I ran PBE calculations in VASP for 16 crystals that contain zinc, and the table gives the band gap, effective hole mass and density that came out of them.

| crystal | structure | band gap (eV) | hole mass (mₑ) | density (g/cm³) |
|---|---|---|---|---|
| LiZnAsO4 | I-4 | 2.987 | 3.36 | 3.72 |
| RbZn2BBr2O3 | R32 | 3.623 | 2.14 | 3.29 |
| Ca3ZnO4 | R-3m | 3.002 | 0.96 | 3.97 |
| La2ZnO4 | Cmce | 2.206 | 0.77 | 6.69 |
| ZnAl2P2I2 | C2 | 1.111 | 0.74 | 3.62 |
| Mg5ZnS6 | Cmmm | 1.343 | 0.57 | 2.98 |
| MgZn5Pb2Te8 | P3m1 | 0.883 | 0.48 | 5.45 |
| MgZn3SeS3 | R3m | 1.581 | 0.41 | 3.78 |
| Zn7Te2Se2S3 | Imm2 | 0.871 | 0.38 | 4.86 |
| Mg3Zn2CdTe6 | P3m1 | 1.069 | 0.34 | 4.52 |
| ZnBeCd2Se4 | Pm | 0.919 | 0.27 | 5.14 |
| Zn4TeSe2S | Aem2 | 1.110 | 0.25 | 4.99 |
| Zn5CdO6 | P-4m2 | 0.339 | 0.23 | 5.66 |
| Zn4TeSe3 | Cm | 0.778 | 0.21 | 5.19 |
| ZnPb3S4 | R-3m | 0.333 | 0.19 | 6.98 |
| Mg2ZnCd4HgTe8 | Imm2 | 0.610 | 0.16 | 5.30 |

I find the highest density for ZnPb3S4, 6.98 g/cm³, and the lowest for Mg5ZnS6, 2.98 g/cm³. A larger band gap usually goes with a lower density here. Compare La2ZnO4 with Zn7Te2Se2S3. Although La2ZnO4 has the larger band gap, 2.206 eV against 0.871 eV, its density of 6.69 g/cm³ is higher than that of Zn7Te2Se2S3, 4.86 g/cm³.